The table below lists the density of states near the Fermi level, surface energy and work function of 9 films that contain copper. All values were calculated with r2SCAN in GPAW 26.7.0.

\begin{tabular}{lrrrrr}
\hline
crystal & crystal structure & film & DOS within 0.2 eV of the Fermi level (states/eV per atom) & surface energy (J/m²) & work function (eV) \\
\hline
Al6CuRu2(100) & C2/m & 8.4 Å & 0.3 & 1.65 & 3.87 \\
TiCu(001) & P4/nmm & 11.7 Å & 1.0 & 2.71 & 4.26 \\
TiCu2(001) & Cmcm & 4.4 Å & 0.6 & 1.73 & 4.58 \\
Ni2Cu3(001) & C2/m & 3.9 Å & 1.7 & 2.60 & 4.63 \\
ZrCuSiAs(100) & P4/nmm & 5.5 Å & 0.8 & 1.86 & 4.68 \\
CuIr(11-20) & R-3m & 6.7 Å & 1.2 & 2.44 & 4.69 \\
NaCu4S4(11-20) & P-3m1 & 7.5 Å & 0.3 & 0.51 & 4.93 \\
Cu2GeSe3(100) & Imm2 & 7.9 Å & 0.1 & 0.33 & 5.11 \\
CuAsS(010) & Pnma & 7.5 Å & 0.3 & 0.48 & 5.18 \\
\hline
\end{tabular}

Of all entries, Ni2Cu3(001) has the highest density of states near the Fermi level (1.7 states/eV per atom) and Cu2GeSe3(100) has the lowest density of states near the Fermi level (0.1 states/eV per atom). There is a general tendency for a higher density of states near the Fermi level to go with a higher surface energy. Do not expect it to hold for every pair. Compare Ni2Cu3(001) with TiCu(001). The density of states near the Fermi level is 1.7 states/eV per atom for Ni2Cu3(001) and 1.0 states/eV per atom for TiCu(001), so Ni2Cu3(001) has the higher density of states near the Fermi level. Even so, its surface energy is lower: 2.60 J/m² against 2.71 J/m².